Calculations with r2SCAN, performed in the unnamed plane-wave code, yield the distance to the site's neighbours and change in volume per atom of the 21 point defects in crystals that contain sulfur listed below.

| crystal | crystal structure | defect | mean distance to neighbours (Å) | change in volume (%) |
|---|---|---|---|---|
| Ga2S3 | Cc | Ge-doped, cell of 30 atoms | 2.40 | 1.28 |
| Ag3SbS3 | R3c | Sn-doped, cell of 42 atoms | 2.55 | -0.91 |
| CdAg2SnSe2S2 | Fmm2 | 12.5% Zn | 2.43 | -0.40 |
| PbS | rock salt | P-doped, cell of 32 atoms | 2.92 | -0.81 |
| MnS | R-3m | As-doped, cell of 28 atoms | 2.59 | 0.27 |
| SrS3 | Aea2 | 25% Lu | 2.99 | -4.96 |
| Cd3Hg2S5 | R3m | 20% Bi | 2.91 | 7.26 |
| Ge4Te3S | Cm | 6.25% Ga | 2.48 | -0.42 |
| Cu3PS4 | Pmn2_1 | 6.25% Sb | 2.48 | 2.57 |
| Zn3Cd2Te2S3 | R3m | Cl-doped, cell of 40 atoms | 2.69 | 0.00 |
| MgCdHg3S5 | Imm2 | 6.67% Ag | 2.53 | -0.50 |
| Cu2ZnSnS4 | I-4 | Ru-doped, cell of 32 atoms | 2.26 | -2.29 |
| Sc2S3 | Fddd | Cd-doped, cell of 40 atoms | 2.69 | 0.34 |
| ZnS | R3m | 20% Sb | 2.79 | 7.72 |
| Cd8Se3S5 | P3m1 | 12.5% Al | 2.50 | -1.16 |
| SnPbSeS | R3m | Ga-doped, cell of 28 atoms | 2.99 | -3.64 |
| AlAgS2 | P3m1 | 5.56% Te | 2.61 | 2.95 |
| ZnCu2GeS4 | Pmn2_1 | 12.5% Ga | 2.31 | 0.59 |
| Pb3SeS2 | I4/mmm | As-doped, cell of 30 atoms | 2.98 | -0.21 |
| Mg3Pb4Se4S3 | R3m | As-doped, cell of 42 atoms | 2.86 | -0.36 |
| Cd3SeS2 | P3m1 | 8.33% Ga | 2.42 | -0.58 |

For P-doped PbS and Cd3Hg2S5 with 20% Bi, nearly equal values of distance to the site's neighbours (2.92 Å, 2.91 Å) are accompanied by clearly different values of change in volume per atom (-0.81 %, 7.26 %). Within this table, the distance to the site's neighbours and the change in volume per atom show no clear relation. A mean distance to the site's neighbours of 2.94 Å is found for the 4 crystals that contain lead, and one of 2.57 Å for the rest.